**Calculated elastic constant C11, density of states near the Fermi level, lattice parameter a and Young's modulus for crystals of space group Pm-3m that contain oxygen**

Each of the 7 crystals of space group Pm-3m that contain oxygen in the table was calculated with PBEsol in SIESTA 5.4.2, and the columns give the elastic constant C11, density of states near the Fermi level, lattice parameter a and Young's modulus that came out.

| crystal | C11 (GPa) | DOS within 0.2 eV of the Fermi level (states/eV per atom) | a (Å) | Young's modulus (GPa) |
|---|---|---|---|---|
| WO | 604.08 | 0.78 | 4.1042 | 325 |
| NbO | 597.10 | 0.38 | 4.1946 | 403 |
| Mg3CuO4 | 289.50 | 0.17 | 4.2211 | 268 |
| La3SnO | 136.85 | 0.95 | 5.0162 | 101 |
| Cu3IO | 112.70 | 0.31 | 4.1765 | 25 |
| La3ZrO | 111.07 | 0.97 | 5.0165 | 90 |
| Ag3IO | 100.67 | 0.27 | 4.5645 | 27 |

The elastic constant C11 and the Young's modulus broadly move together here. Where the elastic constant C11 is higher, the Young's modulus is mostly higher too. Compare WO with NbO. Although WO has a higher elastic constant C11 (604.08 GPa versus 597.10 GPa), its Young's modulus is lower (325 GPa versus 403 GPa). The highest Young's modulus belongs to NbO (403 GPa), the lowest Young's modulus to Cu3IO (25 GPa).